# Crystals of the Cu3Au type and their calculated density of states near the Fermi level and volume per atom

I ran PBE+SOC calculations in VASP 6.6.1 for 12 crystals of the Cu3Au type, and the table gives the resulting density of states near the Fermi level and volume per atom.

| crystal | DOS within 0.2 eV of the Fermi level (states/eV per atom) | volume per atom (Å³) |
|---|---|---|
| TiRh3 | 0.921 | 14.212 |
| AgW3 | 0.608 | 16.024 |
| InCu3 | 0.294 | 14.437 |
| InAu3 | 0.325 | 18.803 |
| Al3Ni | 0.483 | 14.229 |
| InAg3 | 0.307 | 18.956 |
| NbRh3 | 0.602 | 14.781 |
| HfRh3 | 0.908 | 15.265 |
| AgMo3 | 0.642 | 15.906 |
| Ta3Ag | 1.210 | 17.988 |
| Nb3Ag | 1.346 | 18.085 |
| Al3In | 0.467 | 19.204 |

The volume per atom ranges from 14.212 Å³ for TiRh3 to 19.204 Å³ for Al3In. The volume per atom and the density of states near the Fermi level vary largely independently of each other in these data. Of the crystals listed, 3 contain rhodium. Their mean volume per atom is 14.753 Å³, while the others have a mean of 17.070 Å³. Going down the group in the series InCu3 14.437 Å³, InAg3 18.956 Å³, InAu3 18.803 Å³, the volume per atom does not change in one direction. With volumes per atom of 14.212 Å³ and 14.229 Å³, TiRh3 and Al3Ni hardly differ in this respect, whereas their densities of states near the Fermi level of 0.921 states/eV per atom and 0.483 states/eV per atom do.